## Point defects in crystals that contain phosphorus, outward shift of the neighbours and maximum shift of a host atom

This table holds calculated outward shift of the neighbours and maximum shift of a host atom for 8 point defects in crystals that contain phosphorus. The method was PBEsol, and the program was GPAW 26.7.0.

| crystal | crystal structure | defect | mean outward shift of neighbours (Å) | max. shift of a host atom (Å) |
|---|---|---|---|---|
| AlIn2SbP2 | P3m1 | In vacancy (site 1 of 4), cell of 35 atoms | −0.5 | 0.58 |
| In3SbP2 | C222 | P vacancy (site 2 of 3), cell of 23 atoms | −0.2 | 0.51 |
| Ge2PBr | – | Br vacancy, sheet, cell of 31 atoms | −0.3 | 0.46 |
| In3Sb2P | Imm2 | P-on-Sb antisite, cell of 30 atoms | −0.2 | 0.22 |
| B2PN | P3m1 | B vacancy (4-fold site), cell of 35 atoms | 0.1 | 0.18 |
| Ca3Ag3AsP2 | P-62m | Ca vacancy, cell of 26 atoms | 0.0 | 0.18 |
| InP | rock salt | In vacancy, cell of 31 atoms | 0.1 | 0.14 |
| BeSiP2 | R3m | Be vacancy, cell of 51 atoms | −0.1 | 0.13 |

As a rule, though not in every case, the crystals with a larger maximum shift of a host atom have a smaller outward shift of the neighbours. The tendency fails for the B vacancy in B2PN and the Be vacancy in BeSiP2: maximum shift of a host atom 0.18 Å against 0.13 Å, outward shift of the neighbours 0.1 Å against −0.1 Å. The crystal with the larger maximum shift of a host atom, the B vacancy in B2PN, has the larger outward shift of the neighbours. The largest maximum shift of a host atom is that of the In vacancy in AlIn2SbP2, at 0.58 Å, and the smallest is that of the Be vacancy in BeSiP2, at 0.13 Å.